## Calculated ionisation energy and electron affinity for single layers

This table gives the ionisation energy and electron affinity of 13 single layers. The values are results of calculations with optB88-vdW in CP2K. Each structure had first been relaxed with a different method, PBE+D3(BJ).

| crystal | ionisation energy (eV) | electron affinity (eV) |
|---|---|---|
| WMoSe4 | 5.4 | 3.84 |
| As2Te3 | 4.8 | 4.09 |
| HfBrN | 6.5 | 4.14 |
| In3Se2S | 6.3 | 4.74 |
| ZrHf3N4Cl4 | 7.0 | 4.77 |
| InS | 6.7 | 4.93 |
| Nb4SiTe4 | 5.0 | 4.94 |
| CdMoTeO6 | 8.3 | 5.04 |
| Re3Se4Cl | 6.4 | 5.22 |
| ZrHf3Se8 | 5.8 | 5.24 |
| BiSbS3 | 6.4 | 5.45 |
| ZrHfSnSe6 | 6.0 | 5.81 |
| TaNbWS6 | 6.0 | 5.86 |

The electron affinity reaches its maximum for TaNbWS6 and its minimum for WMoSe4. The two values are 5.86 eV and 3.84 eV. In this table, the electron affinity and the ionisation energy show no clear relation. A similar electron affinity does not imply a similar ionisation energy. For InS the values are 4.93 eV and 6.7 eV. For Nb4SiTe4 they are 4.94 eV and 5.0 eV.